Crystals that contain lead: density and mean nearest-neighbour distance

Listed are 18 crystals that contain lead with their density and mean nearest-neighbour distance, as calculated with optB86b-vdW in VASP 6.6.1. The column for mean atomic mass reflects the formula alone, not the calculations.

| crystal | structure | mean atomic mass (u) | density (g/cm³) | mean nearest-neighbour distance (Å) |
|---|---|---|---|---|
| SnPb3O | Pm-3m | 151 | 9.9 | 2.72 |
| Mn3GaCo3Pb | P4mm | 77 | 9.6 | 2.51 |
| GaPb | CsCl type | 138 | 9.1 | 3.20 |
| GePb2C | P3m1 | 125 | 8.5 | 2.59 |
| Ge2SnPb5C4 | P3m1 | 112 | 8.4 | 2.44 |
| PbTiO3 | cubic perovskite | 61 | 8.3 | 2.13 |
| Pb2SeS | R-3m | 131 | 7.9 | 3.00 |
| SiGePb2O8 | Cmm2 | 54 | 7.8 | 1.91 |
| Ba2GePbO6 | P4/mmm | 65 | 7.5 | 2.17 |
| GePb | zinc blende | 140 | 7.0 | 2.78 |
| SnPbSeS | Pmm2 | 109 | 6.6 | 2.88 |
| Sn2PbSe2S | P-3m1 | 106 | 6.5 | 2.97 |
| Sn4PbSe5 | I4/mmm | 108 | 6.5 | 2.99 |
| PbI2 | Cmce | 154 | 6.0 | 3.23 |
| Sn4PbS5 | I4/mmm | 84 | 5.7 | 2.87 |
| ZnPbS2 | P3m1 | 84 | 5.4 | 2.47 |
| GePbP2 | R3m | 85 | 5.1 | 2.44 |
| MgPbS2 | P3m1 | 74 | 4.4 | 2.55 |

Mean atomic mass and mean nearest-neighbour distance tend to rise together, a higher mean atomic mass mostly going with a larger mean nearest-neighbour distance. Although the mean atomic mass of Ge2SnPb5C4 is higher than that of Sn4PbS5 (112 u against 84 u), its mean nearest-neighbour distance is smaller (2.44 Å against 2.87 Å).